For this sheet I ran r2SCAN calculations in the unnamed plane-wave code on 10 crystals that contain rhodium. The table gives the resulting volume per atom and density. I did not calculate the mean atomic mass. It is fixed by the chemical formula alone.

| crystal | volume per atom (Å³) | density (g/cm³) | mean atomic mass (u) |
|---|---|---|---|
| Sr4NbRhO8 (C2/m) | 14.18 | 5.64 | 48.16 |
| Al6NiRh3Ru2 (Pmmm) | 13.00 | 7.79 | 60.95 |
| Al4RhRu3 (P4/mmm) | 13.23 | 8.07 | 64.26 |
| ScRh3B (Pm-3m) | 13.70 | 8.84 | 72.90 |
| Rh2SiGe (Pmc2_1) | 14.34 | 8.87 | 76.63 |
| Zr2AlRh4Sb (R-3m) | 16.52 | 9.33 | 92.85 |
| Na2LiLu3Rh3Sb3 (Imm2) | 18.43 | 9.40 | 104.32 |
| Cu2Rh (CdI2 type) | 12.41 | 10.26 | 76.67 |
| Co5RhMo2 (Amm2) | 11.92 | 10.26 | 73.68 |
| RhIrWMo (Pmmm) | 14.68 | 16.25 | 143.73 |

Among these crystals, the density of RhIrWMo is highest, at 16.25 g/cm³, while that of Sr4NbRhO8 is lowest, at 5.64 g/cm³. In most cases, the crystal with the higher mean atomic mass also has the higher density.

Not every pair follows this. For Zr2AlRh4Sb the mean atomic mass is 92.85 u and for Co5RhMo2 it is 73.68 u, so Zr2AlRh4Sb has the higher mean atomic mass, yet the density of Zr2AlRh4Sb, 9.33 g/cm³, is lower than that of Co5RhMo2, 10.26 g/cm³. Density is mean atomic mass over volume per atom. The mean mass is higher for Zr2AlRh4Sb, but its volume per atom of 16.52 Å³ exceeds the 11.92 Å³ of Co5RhMo2 by enough to make Zr2AlRh4Sb less dense.